Using the unnamed code, the density of states near the Fermi level and substitution energy of 9 strontium-doped crystals were calculated with PBE. The results are tabulated below.

| crystal | crystal structure | defect | DOS within 0.4 eV of the Fermi level (states/eV per atom) | substitution energy (eV) |
|---|---|---|---|---|
| CaSi2 | R-3m | Sr-doped, cell of 24 atoms | 0.179 | 0.15 |
| YNi5 | P6/mmm | Sr-doped, cell of 36 atoms | 1.151 | 1.89 |
| Y3ScCu4 | Im-3m | Sr-doped, cell of 32 atoms | 0.752 | 0.54 |
| LaZnSbS | P4/nmm | Sr-doped, cell of 32 atoms | 0.214 | 1.23 |
| BaPd2As2 | I4/mmm | Sr-doped, cell of 25 atoms | 0.487 | -0.02 |
| BaZnCuAs2 | I-4m2 | Sr-doped, cell of 25 atoms | 0.395 | 0.24 |
| LaHg2 | P6/mmm | Sr-doped, −3% biaxial strain in the (0001) plane, cell of 36 atoms | 0.802 | -0.03 |
| LaPd2Ge2 | I4/mmm | Sr-doped, cell of 25 atoms | 0.603 | 0.81 |
| La5Pb3 | P6_3/mcm | Sr-doped, cell of 32 atoms | 1.030 | 0.17 |

At the top of the range in substitution energy stands Sr-doped YNi5 with 1.89 eV. At the bottom stands Sr-doped LaHg2 with -0.03 eV. Across the table, the substitution energy shows no clear dependence on the density of states near the Fermi level.

Neutral defects are assumed throughout, with energies for atoms exchanged with the pure elements.